Calculations with PBE in the unnamed plane-wave code supplied the change in volume per atom and maximum atomic spin moment for the 17 copper-doped crystals listed here.

| crystal | crystal structure | defect | change in volume (%) | max. spin moment of an atom (μB) |
|---|---|---|---|---|
| Zn5CdO6 | P3m1 | Cu-doped, cell of 36 atoms | -0.2 | 0.57 |
| MnPt3 | Cu3Au type | Cu-doped, cell of 32 atoms | -0.4 | 3.78 |
| MgHfSi2O7 | C2 | Cu-doped, cell of 44 atoms | 0.3 | 0.64 |
| FeNi5O6 | C2/m | Cu-doped, cell of 24 atoms | 0.2 | 3.60 |
| MgZn5O6 | Cm | Cu-doped, cell of 36 atoms | -0.1 | 0.56 |
| FeCoPd2 | Pmmm | Cu-doped, cell of 32 atoms | 0.0 | 3.13 |
| Mg4CdO5 | I4/m | Cu-doped, cell of 40 atoms | -2.0 | 0.57 |
| V2Mn2O7 | C2/m | Cu-doped, cell of 33 atoms | 3.9 | 3.68 |
| CoNiPt | P3m1 | Cu-doped, cell of 27 atoms | -1.2 | 1.90 |
| Zr2HfTiO8 | Pm | Cu-doped, cell of 48 atoms | 1.2 | 0.47 |
| Cd2SnO4 | Pbam | Cu-doped, cell of 28 atoms | -1.0 | 0.54 |
| MgCdS2 | P3m1 | Cu-doped, cell of 36 atoms | -1.9 | 0.36 |
| Rb2MnS2 | Ibam | Cu-doped, cell of 30 atoms | -1.5 | 4.04 |
| Ti2MnNiO6 | R3 | Cu-doped, cell of 40 atoms | -0.1 | 3.74 |
| Mn3Ni3AsP2 | P-6 | Cu-doped, cell of 27 atoms | 0.5 | 2.48 |
| MgRh2O4 | spinel | Cu-doped, cell of 56 atoms | -0.1 | 0.19 |
| MgZn2O3 | P3m1 | Cu-doped, cell of 36 atoms | 0.0 | 0.59 |

The largest change in volume per atom in the table belongs to Cu-doped V2Mn2O7 (3.9 %), the smallest to Cu-doped Mg4CdO5 (-2.0 %). No consistent connection between maximum atomic spin moment and change in volume per atom can be read from these values.